Below are the distance to the site's neighbours, change in volume per atom and gap between filled and empty levels of 6 point defects in crystals that contain oxygen, all computed with r2SCAN0 using the unnamed code.

```
crystal,crystal structure,defect,mean distance to neighbours (Å),change in volume (%),gap between filled and empty levels (eV)
LaGaS2O,Pbcm,"As-doped, cell of 40 atoms",2.32,4.3,2.10
Ba3V2O8,R-3m,12.5% P,2.25,15.9,2.11
ZrSiO4,I4_1/amd,"H-doped, cell of 36 atoms",1.46,0.9,2.17
NbGaO4,C2/m,"Sn-doped, cell of 36 atoms",2.03,2.2,2.52
AlAgO2,Pna2_1,"Ga-doped, cell of 32 atoms",1.82,0.8,3.40
Ba3SrTa2O9,P6_3/m,"Se-doped, cell of 30 atoms",2.80,3.3,4.42
```

Crystals with a larger change in volume per atom mostly have a larger distance to the site's neighbours as well. One exception is Ba3V2O8 with 12.5% P compared with Se-doped Ba3SrTa2O9: a larger change in volume per atom (15.9 % against 3.3 %), but a smaller distance to the site's neighbours (2.25 Å against 2.80 Å).